### Band gap and electron affinity across a set of films that contain gallium

For 8 films that contain gallium, the table gives band gap and electron affinity as calculated with LAK in VASP. All structures come from an earlier relaxation with PBE, a different method.

| crystal | crystal structure | film | band gap (eV) | electron affinity (eV) |
|---|---|---|---|---|
| GaP(110) | zinc blende | 5.8 Å | 0.975 | 4.801 |
| GaN(110) | zinc blende | 4.8 Å | 1.522 | 4.284 |
| GaAlP2(11-20) | R3m | 9.7 Å | 1.681 | 4.280 |
| Al2Ga2InAs5(010) | Cm | 8.2 Å | 1.614 | 3.830 |
| Ga2In3As5(100) | I-4m2 | 4.3 Å | 1.451 | 3.821 |
| GaInSbAs(11-20) | P3m1 | 8.7 Å | 1.361 | 3.734 |
| Al3Ga3Bi2SbAs3(010) | Cm | 12.8 Å | 0.878 | 3.679 |
| Al2Ga3N5(110) | – | 8 Å, Al at the surface | 1.971 | 3.626 |

The electron affinity is largest for GaP(110) (4.801 eV) and smallest for Al2Ga3N5(110) (3.626 eV). No clear link between the band gap and the electron affinity can be seen here.